The 13 crystals of four elements in the table below are compared by their mean nearest-neighbour distance and density, which were computed with CP2K 2026.2 at the PBEsol level. While the other values come from the calculations, the mean atomic mass is fixed by the formula of each crystal.

| crystal | mean nearest-neighbour distance (Å) | mean atomic mass (u) | density (g/cm³) |
|---|---|---|---|
| Rb2KNbO8 (I-42m) | 1.857 | 35.91 | 3.69 |
| SrCaGe2O6 (Pmma) | 2.058 | 36.90 | 5.50 |
| K2TeOF4 (Cmcm) | 2.206 | 37.22 | 3.37 |
| AlGaAsN (Cm) | 2.078 | 46.41 | 4.65 |
| BaSrRuO4 (I4mm) | 2.171 | 55.72 | 6.42 |
| LiInTeO (Pmm2) | 2.292 | 66.34 | 5.17 |
| NbCuBr2F (P2/m) | 2.360 | 67.05 | 5.54 |
| GaGeBiS4 (I-4m2) | 2.573 | 68.51 | 5.21 |
| TiPtRu2Si4 (Pm) | 2.427 | 69.68 | 8.11 |
| Sc2GeTe2Se2 (R-3m) | 2.680 | 82.24 | 4.84 |
| Zn2CdHgTe4 (R3m) | 2.709 | 119.27 | 6.22 |
| PtIrSiGe (Pmn2_1) | 2.443 | 122.00 | 13.26 |
| ScRe5Sn2C2 (I4/mmm) | 2.245 | 123.74 | 14.16 |

- The mean nearest-neighbour distance and the mean atomic mass appear to be linked, since a larger mean nearest-neighbour distance generally comes with a higher mean atomic mass in this set.
- When GaGeBiS4 and ScRe5Sn2C2 are compared, the tendency is reversed: GaGeBiS4 has the larger mean nearest-neighbour distance, 2.573 Å against 2.245 Å, yet its mean atomic mass is lower, 68.51 u against 123.74 u.
- Of all the crystals in the table, Zn2CdHgTe4 has the largest mean nearest-neighbour distance at 2.709 Å, while Rb2KNbO8 has the smallest mean nearest-neighbour distance at 1.857 Å.